# Gap between filled and empty levels and maximum atomic spin moment of point defects in crystals that contain carbon

For 14 point defects in crystals that contain carbon, the gap between filled and empty levels and maximum atomic spin moment were computed at the HSE06 level in VASP 6.6.1 and are listed here. All calculations started from structures that had been relaxed with PBEsol.

| crystal | crystal structure | defect | gap between filled and empty levels (eV) | max. spin moment of an atom (μB) |
|---|---|---|---|---|
| SiC3 | P-4m2 | C vacancy (next to 2 C and 2 Si), +1% biaxial strain in the (001) plane, cell of 31 atoms | 0.000 | 0.000 |
| Al2TeC | R3m | Al-on-Te antisite, cell of 64 atoms | 0.000 | 0.009 |
| Cs2PtC2 | P-3m1 | Au-doped, cell of 30 atoms | 0.000 | 0.039 |
| ZrSiC2 | P3m1 | N-doped, cell of 48 atoms | 0.000 | 0.058 |
| SiGeSn2C4 | P-4m2 | In-doped, cell of 32 atoms | 0.000 | 0.132 |
| Ti2Si3C5 | R3m | 6.67% N | 0.176 | 0.171 |
| SiCO4 | C222_1 | B-doped, cell of 24 atoms | 0.676 | 0.201 |
| HfSiC2 | P3m1 | Ga-doped, cell of 32 atoms | 0.362 | 0.208 |
| Si3SnC4 | Amm2 | B-doped, cell of 32 atoms | 0.429 | 0.212 |
| Cs2LiIrC6N6 | Fm-3m | Cs vacancy, cell of 31 atoms | 0.000 | 0.266 |
| LiCSN | P6_3mc | Zn-doped, cell of 32 atoms | 0.499 | 0.310 |
| SiC | wurtzite | C interstitial, cell of 37 atoms | 0.902 | 0.360 |
| Si3PbC4 | Pmm2 | Pb vacancy, cell of 31 atoms | 0.596 | 0.380 |
| NiCN2 | Cmcm | O-doped, cell of 32 atoms | 0.870 | 1.553 |

Crystals with a larger gap between filled and empty levels mostly had a larger maximum atomic spin moment as well, though not in every case. An exception to this was found in Ti2Si3C5 with 6.67% N compared with the Cs vacancy in Cs2LiIrC6N6: 0.176 eV against 0.000 eV for the gap between filled and empty levels, which is larger for Ti2Si3C5 with 6.67% N, but 0.171 μB against 0.266 μB for the maximum atomic spin moment, which is smaller for Ti2Si3C5 with 6.67% N.